We ran LDA calculations in SIESTA for 10 sheets that contain chromium, and the table shows the resulting net spin moment per atom and mean nearest-neighbour distance.

| crystal | form | net moment per atom (μB) | mean nearest-neighbour distance (Å) |
|---|---|---|---|
| CrBrO | single layer | 1.00 | 2.1016 |
| Cr2SiGeTe6 | 2 layers | 0.60 | 2.5519 |
| NbCrTe4 | single layer | 0.38 | 2.6915 |
| CrCoTeSe | single layer | 0.36 | 2.3809 |
| Cr4SBr4O3 | single layer | 1.00 | 2.1499 |
| Cr4S3Br4O | single layer | 1.00 | 2.2573 |
| CrSBr | 2 layers | 1.00 | 2.3828 |
| Cr2SBr2O | single layer | 1.00 | 2.2420 |
| NbCrSe4 | single layer | 0.39 | 2.4950 |
| CrPI | turned 180°, P over a hollow | 0.66 | 2.4632 |

The largest mean nearest-neighbour distance in this set belongs to NbCrTe4 (2.6915 Å). The smallest belongs to CrBrO (2.1016 Å). The mean nearest-neighbour distance mostly runs against the net spin moment per atom: when the net spin moment per atom is larger, the mean nearest-neighbour distance is usually smaller. One exception is Cr2SiGeTe6. Its net spin moment per atom is larger than that of CrCoTeSe (0.60 μB against 0.36 μB), yet its mean nearest-neighbour distance is larger (2.5519 Å against 2.3809 Å).